This table lists 8 crystals of space group I4/mmm that contain silver with their density and formation energy. All values were calculated with PBEsol in the unnamed plane-wave code.

| crystal | density (g/cm³) | formation energy (eV/atom) |
|---|---|---|
| Zr2Ag | 7.8 | -0.1246 |
| NiCu2Ag | 9.8 | 0.1266 |
| CsAgO | 5.4 | -0.7908 |
| Ga4Ag3 | 8.4 | -0.0059 |
| SrMgInAg | 5.6 | -0.2055 |
| In4Ag3 | 8.7 | 0.0009 |
| Al4Ag3 | 6.3 | -0.0388 |
| Ag5BrCl4 | 6.1 | -0.4112 |

Crystals with a higher formation energy mostly have a higher density as well, though the rule does not hold for every pair. Against this tendency, SrMgInAg has a higher formation energy than Ag5BrCl4 (-0.2055 eV/atom against -0.4112 eV/atom) but a lower density (5.6 g/cm³ against 6.1 g/cm³). Of all entries, NiCu2Ag has the highest density (9.8 g/cm³) and CsAgO the lowest (5.4 g/cm³). The density increases steadily down the group: Al4Ag3 6.3 g/cm³, Ga4Ag3 8.4 g/cm³, In4Ag3 8.7 g/cm³.